**Notes on minimum direct gap and ionisation energy in films with (11-20) faces**

Table of minimum direct gap and ionisation energy, calculated with LDA in SIESTA, covering 8 films with (11-20) faces. Structures were relaxed beforehand with r2SCAN.

```
crystal,crystal structure,film,minimum direct gap (eV),ionisation energy (eV)
ScInN2(11-20),R-3m,11.5 Å,0.379,4.2
K2PtC2(11-20),P-3m1,7.6 Å,0.441,2.7
Zr2HfS6(11-20),P-3m1,9.4 Å,0.449,5.2
MgS2(11-20),R-3m,21.9 Å,1.027,5.2
CdHg2Te3(11-20),P3m1,6.9 Å,1.150,5.2
ZnCdTe2(11-20),P3m1,13.3 Å,1.451,5.4
Zn2HgTe3(11-20),P3m1,6.6 Å,1.535,5.4
Mg3HgSe2S2(11-20),P3m1,10.4 Å,1.899,5.9
```

Most crystals with a larger minimum direct gap have a higher ionisation energy too, but the trend is not strict. Compare K2PtC2(11-20) with ScInN2(11-20): K2PtC2(11-20) has the larger minimum direct gap (0.441 eV against 0.379 eV) but the lower ionisation energy (2.7 eV against 4.2 eV). K2PtC2(11-20) and Zr2HfS6(11-20) have nearly the same minimum direct gap (0.441 eV and 0.449 eV) but clearly different ionisation energies (2.7 eV and 5.2 eV). Averaged over the 3 crystals that contain mercury, the minimum direct gap is 1.528 eV. The remaining crystals average 0.749 eV. Of all entries, Mg3HgSe2S2(11-20) shows the largest minimum direct gap (1.899 eV) and ScInN2(11-20) the smallest (0.379 eV).